# Crystals of space group P-6m2 that contain iodine: minimum optical phonon frequency, maximum zone-centre phonon frequency without LO shift, elastic constant C11 and elastic constant C12

The minimum optical phonon frequency, maximum zone-centre phonon frequency without LO shift, elastic constant C11 and elastic constant C12 in this table come from PET-OMAD-S calculations in UPET and cover 6 crystals of space group P-6m2 that contain iodine.

```
crystal,min. optical phonon at Γ (cm⁻¹),"max. phonon at Γ, no LO shift (cm⁻¹)",C11 (GPa),C12 (GPa)
Ti2IN,156.9,414,275,66.4
Zn2PI,14.6,235,51,100.1
Sn2SbI,49.1,143,45,21.1
KSr2AsI2,45.4,191,37,19.0
RbSr2AsI2,45.7,180,35,18.5
CsSr2AsI2,41.9,176,33,17.2
```

The highest elastic constant C12 in the table belongs to Zn2PI (100.1 GPa), the lowest to CsSr2AsI2 (17.2 GPa). As a rule, the higher the elastic constant C12, the higher the elastic constant C11, although the trend is not strict. One case against the trend: for Zn2PI the elastic constant C12 is 100.1 GPa and the elastic constant C11 is 51 GPa, for Ti2IN the elastic constant C12 is 66.4 GPa and the elastic constant C11 is 275 GPa. The higher elastic constant C12 here comes with the lower elastic constant C11. Of the entries, 3 contain strontium. Their mean elastic constant C12 is 18.2 GPa, while the other crystals come to 62.5 GPa.